# A table of electron affinity and ionisation energy for sheets that contain hafnium

Below are 6 sheets that contain hafnium. For each one the table gives the electron affinity and ionisation energy, as calculated with PBEsol in CP2K. The geometries come from an earlier relaxation with PBE+D3(BJ).

```
crystal,form,electron affinity (eV),ionisation energy (eV)
ZrHfSe4,2 layers,5.2,5.458
HfSeS,4 layers,5.3,5.851
Hf2TiS6,2 layers,5.8,6.249
HfS2,3 layers,5.4,6.443
ZrHfS4,single layer,5.6,6.626
HfSnS4,3 layers,6.5,6.584
```

Of all entries, ZrHfS4 has the highest ionisation energy at 6.626 eV, and ZrHfSe4 has the lowest ionisation energy at 5.458 eV. In most cases, the crystals with a larger electron affinity also show a higher ionisation energy. Exceptions exist. Take Hf2TiS6: its electron affinity, 5.8 eV, is larger than that of HfS2, 5.4 eV. Yet its ionisation energy, 6.249 eV, is lower than that of HfS2, 6.443 eV.